The table below lists the distance to the site's neighbours and maximum gap near the Fermi level of 10 point defects in crystals that contain silicon. All values were calculated with HSE06 in the unnamed code.

```
crystal     crystal structure                      defect  mean distance to neighbours (Å)  max. gap near the Fermi level (eV)
BaSi2                  P4_332  Ga-doped, cell of 24 atoms                             2.51                               0.246
Cu2HgSiTe4              I-42m  Bi-doped, cell of 32 atoms                             2.71                               0.356
Si3N4                  P6_3/m                    16.7% Nb                             1.97                               1.445
ZnCu2SiSe4             Pmn2_1  Ga-doped, cell of 32 atoms                             2.41                               1.614
CdCu2SiS4              Pmn2_1  Zn-doped, cell of 32 atoms                             2.39                               2.406
SiO2                    I-42d  Ge-doped, cell of 24 atoms                             2.41                               2.419
ZnAg2SiS4                  Pc   O-doped, cell of 32 atoms                             2.32                               2.885
HfSiO4               I4_1/amd                       25% V                             2.11                               3.194
SiN2                     Pa-3  Ni-doped, cell of 48 atoms                             1.91                               3.667
Ba3SiO5                I4/mcm   S-doped, cell of 36 atoms                             2.11                               4.994
```

Crystals with a larger maximum gap near the Fermi level tended to have a smaller distance to the site's neighbours. This did not hold for Ge-doped SiO2 and Si3N4 with 16.7% Nb. The maximum gap near the Fermi level of Ge-doped SiO2 was larger, 2.419 eV against 1.445 eV, yet its distance to the site's neighbours was larger, 2.41 Å against 1.97 Å.

At the top end, the distance to the site's neighbours of Bi-doped Cu2HgSiTe4 was 2.71 Å. At the bottom end was Ni-doped SiN2, with a distance to the site's neighbours of 1.91 Å. For the 3 crystals that contain copper, the mean distance to the site's neighbours came to 2.50 Å, compared with 2.19 Å for all the others.